### Computed surface energy and mean nearest-neighbour distance of films that contain hafnium

The table lists 10 films that contain hafnium with their surface energy and mean nearest-neighbour distance. All values were calculated with PET-OMat-S in UPET 0.3.1.

```
crystal,crystal structure,film,surface energy (J/m²),mean nearest-neighbour distance (Å)
Hf3CN2(10-10),P-3m1,8.4 Å,2.5,2.14
HfMoCN(11-20),P3m1,8.9 Å,2.4,2.11
Zr2HfN3(10-10),P-3m1,5.5 Å,2.3,2.09
HfSi(001),Pnma,5.2 Å,2.2,2.56
HfNiSi(110),half-Heusler,4.0 Å,2.1,2.37
HfRh3(111),Cu3Au type,11.2 Å,1.9,2.73
ZrHf3N4(100),Imm2,6.2 Å,1.9,2.13
HfTiCN(110),P4/mmm,8.9 Å,1.3,2.15
SrHf5(110),P2/m,8.3 Å,1.0,2.97
HfWTe8(110),P422,14.0 Å,0.1,2.84
```

The surface energy ranges from 0.1 J/m² for HfWTe8(110) to 2.5 J/m² for Hf3CN2(10-10). As a rule, a higher surface energy comes with a smaller mean nearest-neighbour distance. The trend is clear but not strict. Against the trend, the mean nearest-neighbour distance of HfSi(001) is larger than that of ZrHf3N4(100), at 2.56 Å against 2.13 Å. This holds although the surface energy of HfSi(001) is higher, at 2.2 J/m² against 1.9 J/m².